Computed maximum atomic spin moment, density of states near the Fermi level and work function for a set of films with (001) faces

We calculated the maximum atomic spin moment, density of states near the Fermi level and work function of 9 films with (001) faces with r2SCAN, using the unnamed plane-wave code, and collect the results in the table below. The structures entering the calculations were taken from an earlier relaxation with PBEsol.

| crystal | crystal structure | film | max. spin moment of an atom (μB) | DOS within 0.2 eV of the Fermi level (states/eV per atom) | work function (eV) |
|---|---|---|---|---|---|
| Ni2Pt(001) | Immm | 15.5 Å | 1.07 | 1.14 | 4.36 |
| CoRh(001) | C2/m | 7.9 Å | 2.19 | 1.09 | 4.64 |
| ZnAlCo4Cu2(001) | – | 8 Å, Zn at the surface | 1.87 | 0.64 | 4.73 |
| CoCu(001) | P2/m | 6.1 Å | 1.93 | 0.55 | 4.82 |
| AlCo2Cu(001) | C2/c | 6.2 Å | 1.82 | 0.52 | 4.65 |
| FeCo(001) | Imma | 11.9 Å | 3.08 | 0.52 | 4.91 |
| Sr2VO4(001) | I4/mmm | 6.3 Å | 0.76 | 0.38 | 1.96 |
| AlGaCo(001) | – | 8 Å, Ga at the surface | 1.22 | 0.29 | 4.26 |
| VInO3(001) | Pnma | 10.4 Å | 1.28 | 0.28 | 4.15 |

With a maximum atomic spin moment of 3.08 μB, FeCo(001) stands at the upper end of the range, while Sr2VO4(001), at 0.76 μB, marks the lower end. The maximum atomic spin moment and the work function are positively correlated: where the maximum atomic spin moment is larger, the work function is usually larger too. For CoRh(001) and ZnAlCo4Cu2(001) the trend is reversed: CoRh(001) has the larger maximum atomic spin moment of the two (2.19 μB against 1.87 μB), while its work function is smaller (4.64 eV against 4.73 eV). A mean maximum atomic spin moment of 2.02 μB is found for the 6 crystals that contain cobalt, and one of 1.04 μB for all others.